Net spin moment per atom, Fermi velocity and density of states near the Fermi level of crystals with the Heusler structure

For 11 crystals with the Heusler structure, we calculated the net spin moment per atom, Fermi velocity and density of states near the Fermi level with PBE in FLEUR MaX-R8.1, and the results are collected in the table below. The crystal structures used here had previously been relaxed with PBEsol. The column of mean atomic masses follows from the composition alone and required no calculation.

```
crystal  net moment per atom (μB)  mean Fermi velocity (×10⁵ m/s)  DOS within 0.2 eV of the Fermi level (states/eV per atom)  mean atomic mass (u)
MnGaPt2                     1.020                             6.1                                                      0.511                 128.7
MnRh2Sn                     1.177                             4.2                                                      0.486                  94.9
MnGaNi2                     1.003                             4.2                                                      0.674                  60.5
MnNi2Ge                     0.954                             4.0                                                      0.672                  61.2
MnNi2Si                     0.935                             3.9                                                      0.684                  50.1
MnRh2Ge                     1.162                             3.9                                                      0.505                  83.3
ZnCo2Ge                     0.034                             2.6                                                      0.653                  64.0
VMn2Si                      0.207                             2.5                                                      0.670                  47.2
Co2MoGe                     0.733                             1.6                                                      1.481                  71.6
TbZn2Ge                     1.420                             1.4                                                      2.433                  90.6
TbZn2Al                     1.435                             1.1                                                      2.141                  79.2
```

A higher mean atomic mass is, for most entries, accompanied by a larger net spin moment per atom. For MnGaPt2 and TbZn2Al, the trend does not hold: the mean atomic mass is 128.7 u for MnGaPt2 and 79.2 u for TbZn2Al, whereas the net spin moment per atom is 1.020 μB and 1.435 μB, respectively, so the net spin moment per atom of MnGaPt2 is smaller.